**Calculated elastic constant C12, minimum optical phonon frequency and elastic constant C33 of crystals of space group R3m**

The table lists the elastic constant C12, minimum optical phonon frequency and elastic constant C33 of 18 crystals of space group R3m, which we calculate with PET-OMat-S in UPET.

\begin{tabular}{lrrr}
\hline
crystal & C12 (GPa) & min. optical phonon at Γ (cm⁻¹) & C33 (GPa) \\
\hline
MgZn3Cd3Se7 & 33.6 & 21.7 & 89 \\
Zn8TeSe7 & 35.9 & 24.0 & 103 \\
Al3Ga2Sb2As3 & 32.1 & 38.3 & 114 \\
ZnInAsTe & 29.6 & 40.5 & 86 \\
Al4InAs2P3 & 44.4 & 47.2 & 142 \\
Co2NiPtSi8 & 108.8 & 54.1 & 212 \\
AlSbP2 & 34.9 & 59.2 & 31 \\
NbGe2B & 84.9 & 61.8 & 138 \\
CrInFeO4 & 164.1 & 84.8 & 219 \\
LuFeNiO4 & 138.4 & 86.1 & 207 \\
NiCuRu2 & 146.2 & 91.4 & 358 \\
Al2CoCu & 97.4 & 101.4 & 238 \\
HfWSiC & 139.3 & 115.7 & 281 \\
NbGaCS & 66.1 & 119.9 & 154 \\
HfMoSiC & 126.9 & 133.5 & 259 \\
TiVMoC2 & 112.5 & 144.3 & 391 \\
GaB4PN4 & 136.8 & 150.0 & 696 \\
BSbN2 & 153.9 & 183.2 & 162 \\
\hline
\end{tabular}

Crystals with a higher elastic constant C33 mostly have a higher minimum optical phonon frequency as well. NiCuRu2 departs from this tendency. Its elastic constant C33 is higher than that of BSbN2 (358 GPa against 162 GPa), but its minimum optical phonon frequency is lower (91.4 cm⁻¹ against 183.2 cm⁻¹). The largest value of the minimum optical phonon frequency belongs to BSbN2 (183.2 cm⁻¹) and the smallest to MgZn3Cd3Se7 (21.7 cm⁻¹). For the 3 crystals that contain zinc, the mean minimum optical phonon frequency is 28.7 cm⁻¹, compared with 98.1 cm⁻¹ for the rest.